Table of point defects in crystals that contain oxygen with gap between filled and empty levels, maximum shift of a host atom and outward shift of the neighbours

The table below lists the gap between filled and empty levels, maximum shift of a host atom and outward shift of the neighbours of 10 point defects in crystals that contain oxygen, all calculated with PBEsol in VASP.

| crystal | crystal structure | defect | gap between filled and empty levels (eV) | max. shift of a host atom (Å) | mean outward shift of neighbours (Å) |
|---|---|---|---|---|---|
| NiSnBi2O6 | R3 | Bi vacancy (site 1 of 2), cell of 29 atoms | 0.0 | 0.690 | 0.324 |
| La4Se3O4 | Amm2 | La vacancy (site 2 of 3), cell of 32 atoms | 0.0 | 0.427 | 0.350 |
| MgZnO2 | P3m1 | Zn vacancy (site 1 of 3), cell of 35 atoms | 0.0 | 0.258 | 0.252 |
| Zn2SnO4 | spinel | O vacancy, cell of 27 atoms | 0.6 | 0.227 | 0.041 |
| Ga2O3 | Ia-3 | Ga vacancy (site 2 of 2), cell of 39 atoms | 0.0 | 0.209 | 0.190 |
| AlGaO3 | Cm | O vacancy (next to 3 Al), cell of 29 atoms | 1.9 | 0.191 | -0.019 |
| GaCuO2 | P6_3/mmc | Ga-on-Cu antisite, cell of 32 atoms | 0.7 | 0.093 | 0.089 |
| SiO2 | I4_1/amd | O vacancy, cell of 29 atoms | 3.4 | 0.093 | -0.059 |
| ZrHf2TiO8 | Pm | O vacancy (next to 3 Hf and 1 Zr), cell of 23 atoms | 0.4 | 0.088 | 0.009 |
| ZrHf3O8 | I-42m | Zr-on-Hf antisite (site 2 of 2), cell of 24 atoms | 4.3 | 0.017 | 0.016 |

On the whole, gap between filled and empty levels and outward shift of the neighbours move in opposite directions here. Where the gap between filled and empty levels is larger, the outward shift of the neighbours is usually smaller. For the Ga-on-Cu antisite in GaCuO2 and the O vacancy in ZrHf2TiO8, the gap between filled and empty levels is 0.7 eV and 0.4 eV, and the outward shift of the neighbours is 0.089 Å and 0.009 Å. Here the crystal with the larger gap between filled and empty levels has the larger outward shift of the neighbours, against the tendency.